## Results for films with (010) faces: band gap, surface energy, mean nearest-neighbour distance and ionisation energy

Every value in the table below is a calculated one: Quantum ESPRESSO 7.5 was used with PBE to obtain the band gap, surface energy, mean nearest-neighbour distance and ionisation energy of 16 films with (010) faces.

```
crystal         crystal structure    film  band gap (eV)  surface energy (J/m²)  mean nearest-neighbour distance (Å)  ionisation energy (eV)
ScAl3N4(010)                   Cm   8.1 Å          2.419                    1.7                                 1.88                   4.900
Ba2PdO3(010)                 Immm   8.3 Å          0.184                    0.8                                 2.25                   3.043
B4PN3(010)                     Cm   6.8 Å          1.211                    1.0                                 1.58                   5.683
YSc2AlN4(010)                C2/m   8.0 Å          0.966                    2.1                                 2.06                   3.386
TaGaO4(010)                Pmc2_1   5.0 Å          3.380                    0.3                                 1.96                   7.877
BaCSNCl(010)               P2_1/m   4.6 Å          4.213                    0.1                                 1.96                   6.423
LuTaO4(010)                    Pc  10.2 Å          4.707                    0.6                                 1.95                   7.138
Sc3Al2N5(010)                Immm   4.4 Å          1.108                    0.9                                 2.09                   3.785
LaTaO4(010)                Cmc2_1  15.0 Å          3.360                    0.7                                 2.04                   6.143
Al2GaInP4(010)                 Cm   9.9 Å          1.127                    0.8                                 2.38                   5.500
SnS(010)                     Pnma   4.0 Å          1.264                    0.2                                 2.57                   5.080
Ga5AsP4(010)                   Cm   7.9 Å          1.250                    0.7                                 2.37                   5.289
ZnBe3O4(010)                 Amm2   6.8 Å          0.496                    2.7                                 1.54                   4.392
Si4GeC3(010)                   Cm   8.1 Å          0.546                    0.9                                 1.92                   4.770
Sc2TiSiO7(010)                 Cm   8.8 Å          3.825                    1.1                                 1.78                   6.367
VInO4(010)                   P2/c   5.7 Å          1.982                    0.2                                 1.80                   7.903
```

LuTaO4(010) stands out with the largest band gap in the table (4.707 eV), while the smallest band gap belongs to Ba2PdO3(010) (0.184 eV). A higher ionisation energy and a larger band gap tend to go together in these crystals, even if not every crystal fits the pattern. One exception is worth pointing out: B4PN3(010) has a higher ionisation energy than ScAl3N4(010) (5.683 eV against 4.900 eV), but its band gap is smaller, 1.211 eV compared with 2.419 eV. Taking the mean band gap of the 3 crystals that contain tantalum gives 3.816 eV, and the same mean for all the others gives 1.584 eV.